Table: defect formation energy, outward shift of the neighbours and maximum gap near the Fermi level of point defects in crystals that contain sulfur

The table below gives the defect formation energy, outward shift of the neighbours and maximum gap near the Fermi level of 8 point defects in crystals that contain sulfur, all calculated with PBEsol in the unnamed code.

```json
[
  {"crystal": "PtSnTeSe2S", "crystal structure": "–", "defect": "Sn-on-Te antisite, sheet, cell of 36 atoms", "defect formation energy (eV)": 0.9, "mean outward shift of neighbours (Å)": 0.09, "max. gap near the Fermi level (eV)": 0.613},
  {"crystal": "ZnCd3SeS3", "crystal structure": "Ima2", "defect": "S vacancy (site 2 of 2), cell of 31 atoms", "defect formation energy (eV)": 2.8, "mean outward shift of neighbours (Å)": -0.20, "max. gap near the Fermi level (eV)": 1.345},
  {"crystal": "WMo2S6", "crystal structure": "–", "defect": "Mo-on-W antisite, sheet, cell of 36 atoms", "defect formation energy (eV)": -0.2, "mean outward shift of neighbours (Å)": 0.00, "max. gap near the Fermi level (eV)": 1.754},
  {"crystal": "Zn2Cd5Se6S", "crystal structure": "R3m", "defect": "Cd-on-Zn antisite (site 2 of 2), cell of 42 atoms", "defect formation energy (eV)": 0.1, "mean outward shift of neighbours (Å)": 0.15, "max. gap near the Fermi level (eV)": 0.576},
  {"crystal": "Pb3TeSeS", "crystal structure": "P3m1", "defect": "Se-on-Pb antisite (next to 3 S and 3 Se), cell of 24 atoms", "defect formation energy (eV)": 2.2, "mean outward shift of neighbours (Å)": 0.06, "max. gap near the Fermi level (eV)": 0.451},
  {"crystal": "Cd2SeS", "crystal structure": "I-42d", "defect": "Se-on-S antisite, cell of 40 atoms", "defect formation energy (eV)": 0.2, "mean outward shift of neighbours (Å)": 0.09, "max. gap near the Fermi level (eV)": 0.704},
  {"crystal": "ZnCd3Te2S2", "crystal structure": "Cmm2", "defect": "Cd vacancy (site 1 of 2), cell of 31 atoms", "defect formation energy (eV)": 2.3, "mean outward shift of neighbours (Å)": -0.33, "max. gap near the Fermi level (eV)": 0.339},
  {"crystal": "ZnCd5Se3S3", "crystal structure": "P3m1", "defect": "S vacancy (site 1 of 3), cell of 47 atoms", "defect formation energy (eV)": 2.7, "mean outward shift of neighbours (Å)": -0.23, "max. gap near the Fermi level (eV)": 0.920}
]
```

On the whole, crystals with a higher defect formation energy have a smaller outward shift of the neighbours, though not without exceptions. There are exceptions, such as the Sn-on-Te antisite in PtSnTeSe2S compared with the Mo-on-W antisite in WMo2S6. The defect formation energy is higher for the Sn-on-Te antisite in PtSnTeSe2S, at 0.9 eV rather than -0.2 eV, and yet the outward shift of the neighbours is larger, at 0.09 Å rather than 0.00 Å. Of all the crystals here, the Cd-on-Zn antisite in Zn2Cd5Se6S has the largest outward shift of the neighbours (0.15 Å) and the Cd vacancy in ZnCd3Te2S2 the smallest (-0.33 Å). Split the table into the 4 crystals that contain zinc and the rest, and the mean outward shift of the neighbours is -0.15 Å in the first group and 0.06 Å in the second.

The defect energies are for neutral defects, with atoms exchanged with the pure elements.